## Maximum gap near the Fermi level, distance to the site's neighbours and change in volume per atom across indium-doped crystals

For 12 indium-doped crystals, the maximum gap near the Fermi level, distance to the site's neighbours and change in volume per atom were calculated with PBE using VASP, and the results are collected below.

```
crystal   crystal structure                      defect  max. gap near the Fermi level (eV)  mean distance to neighbours (Å)  change in volume (%)
Cd5Te4S                 R3m  In-doped, cell of 30 atoms                                 0.2                             2.93                  1.23
CdSe               wurtzite  In-doped, cell of 36 atoms                                 0.4                             2.72                  1.05
Sc3Al2N5               R-3m  In-doped, cell of 40 atoms                                 0.4                             2.25                  2.40
ZrMnO3                  R3c  In-doped, cell of 40 atoms                                 0.8                             2.41                  1.81
SnS2                  Fd-3m  In-doped, cell of 24 atoms                                 1.1                             2.66                  0.44
MgTe               wurtzite  In-doped, cell of 36 atoms                                 1.4                             3.01                  1.33
Ge2SiN4               I-42d  In-doped, cell of 28 atoms                                 1.8                             2.09                  4.90
Cd2SeSO8                 Pm  In-doped, cell of 24 atoms                                 1.9                             2.29                  0.66
HfGeO4                 Cmmm  In-doped, cell of 24 atoms                                 2.0                             2.18                  4.31
Mg2ZnO3                C2/c  In-doped, cell of 36 atoms                                 2.1                             2.23                  3.62
GaAlN2                 P3m1  In-doped, cell of 36 atoms                                 2.4                             2.12                  1.88
TiSi2O6                C222  In-doped, cell of 36 atoms                                 3.8                             2.03                  2.14
```

The largest distance to the site's neighbours belongs to In-doped MgTe, and the smallest to In-doped TiSi2O6. A larger maximum gap near the Fermi level tends to come with a smaller distance to the site's neighbours in this table. In-doped MgTe and In-doped Sc3Al2N5 go against this: In-doped MgTe has a maximum gap near the Fermi level of 1.4 eV and In-doped Sc3Al2N5 one of 0.4 eV, but the distance to the site's neighbours is 3.01 Å for In-doped MgTe and 2.25 Å for In-doped Sc3Al2N5, so that of In-doped MgTe is larger. In-doped Mg2ZnO3 and In-doped Ge2SiN4 are a further exception. In-doped Mg2ZnO3 has the larger maximum gap near the Fermi level (2.1 eV against 1.8 eV), yet its distance to the site's neighbours is larger (2.23 Å against 2.09 Å). Averaged over the 3 crystals that contain nitrogen, the distance to the site's neighbours is 2.15 Å. For the rest it is 2.50 Å.